The following table summarizes the distance to the site's neighbours and change in volume per atom of 17 point defects in crystals that contain strontium, as calculated with Quantum ESPRESSO 7.5 at the PBE level.

| crystal | crystal structure | defect | mean distance to neighbours (Å) | change in volume (%) |
|---|---|---|---|---|
| Sr5Ca3 | I4/mmm | La-doped, cell of 32 atoms | 4.098 | -0.4 |
| Sr4Bi3 | I-43d | 16.7% In | 3.665 | 0.9 |
| SrMg2 | P6_3/mmc | 25% Zr | 3.630 | -8.7 |
| SrIn2 | P6_3/mmc | Y-doped, cell of 24 atoms | 3.592 | -1.9 |
| SrTe | rock salt | I-doped, cell of 32 atoms | 3.467 | -0.3 |
| SrGe2 | CdI2 type | Ba-doped, cell of 27 atoms | 3.215 | 1.3 |
| SrS | rock salt | Ba-doped, cell of 32 atoms | 3.113 | 1.3 |
| Sr2N | R-3m | 25% B | 2.781 | 6.4 |
| Sr2Zn5Ag5 | P6mm | 20% Pd | 2.751 | -1.7 |
| Sr3Ti2NbO9 | P4/mmm | Sc-doped, cell of 30 atoms | 2.749 | -1.2 |
| Sr2CoReO6 | I4/m | 10% Y | 2.735 | -0.5 |
| SrClF | P4/nmm | La-doped, cell of 24 atoms | 2.536 | -0.7 |
| KSrCO3F | Amm2 | Y-doped, +2% biaxial strain in the (11-20) plane, cell of 28 atoms | 2.434 | -1.3 |
| SrCo2As2 | I4/mmm | 25% Si | 2.258 | -3.5 |
| Sr2LiCoN2 | P4_2/mnm | Na-doped, cell of 24 atoms | 2.218 | 2.8 |
| SrHfO3 | I4/mcm | Ni-doped, cell of 40 atoms | 1.969 | -2.4 |
| SrRu2PbO6 | Imm2 | 16.7% N | 1.802 | -0.3 |

Among the crystals considered, Sr2N with 25% B has the largest change in volume per atom, at 6.4 %, while the smallest change in volume per atom, -8.7 %, is obtained for SrMg2 with 25% Zr. When the distance to the site's neighbours is compared with the change in volume per atom, no clear pattern emerges.